**Calculated density and volume per atom of crystals of space group C2**

Given below: density and volume per atom of 8 crystals of space group C2. All values were calculated with PET-MAD-S 1.6, using UPET 0.3.1.

| crystal | density (g/cm³) | volume per atom (Å³) |
|---|---|---|
| Zn6Te4SeS | 5.419 | 25.888 |
| Ga2Ag2Se3S | 5.432 | 23.852 |
| Si5Ge6Sn | 4.281 | 22.461 |
| In5As3N2 | 6.146 | 22.339 |
| Ga5Sb2AsN2 | 6.013 | 19.193 |
| Ti2SiGe3 | 6.161 | 15.350 |
| GeCO4 | 3.009 | 13.672 |
| Ti3MoSi2C6 | 4.193 | 12.137 |

The density does not follow the volume per atom in any clear way. To obtain the density in g/cm³, divide the mean atomic mass (in u) by the volume per atom (in Å³) and multiply by 1.6605. Si5Ge6Sn and In5As3N2: volume per atom 22.461 Å³ and 22.339 Å³, density 4.281 g/cm³ and 6.146 g/cm³. Almost equal in the one, clearly apart in the other. Of the crystals, 3 contain silicon. Their mean volume per atom is 16.649 Å³, against 20.989 Å³ for the others. Of all entries, Zn6Te4SeS has the largest volume per atom and Ti3MoSi2C6 the smallest: 25.888 Å³ and 12.137 Å³.